Point defects in crystals that contain rhenium: change in volume per atom and distance to the site's neighbours

The table lists the change in volume per atom and distance to the site's neighbours of 14 point defects in crystals that contain rhenium, calculated with r2SCAN in the unnamed code.

```
crystal     crystal structure                      defect  change in volume (%)  mean distance to neighbours (Å)
Re3MoTe4S4                R3m  Bi-doped, cell of 48 atoms                 3.998                             2.78
TiReSi                  P-62m  Mo-doped, cell of 27 atoms                 0.518                             2.49
NaReO4                 I4_1/a                     6.25% N                 0.474                             1.79
ReMoTe2S2                Imm2  Cl-doped, cell of 24 atoms                −0.264                             2.40
Re7B3                  P6_3mc                     8.33% S                 1.271                             2.30
Re2C                 P6_3/mmc   P-doped, cell of 24 atoms                 2.893                             2.27
ReO3                ReO3 type  Ta-doped, cell of 32 atoms                 1.446                             1.94
Sr2VReO6                Fm-3m                     16.7% N                −1.371                             1.85
ThReB4                   Cmmm  Fe-doped, cell of 24 atoms                −0.664                             2.43
HgReO3       cubic perovskite  Ga-doped, cell of 40 atoms                −0.512                             1.98
ReW6                     C2/m                     4.17% V                −0.636                             2.71
NbReSi                  P-62m  Ge-doped, cell of 27 atoms                 1.388                             2.57
Re3MoO12               P4/mmm  Cl-doped, cell of 32 atoms                −0.804                             2.33
ReB2                 P6_3/mmc  Se-doped, cell of 24 atoms                 5.042                             2.09
```

Across these entries, change in volume per atom and distance to the site's neighbours vary without a clear connection. The distance to the site's neighbours is largest for Bi-doped Re3MoTe4S4 (2.78 Å) and smallest for NaReO4 with 6.25% N (1.79 Å).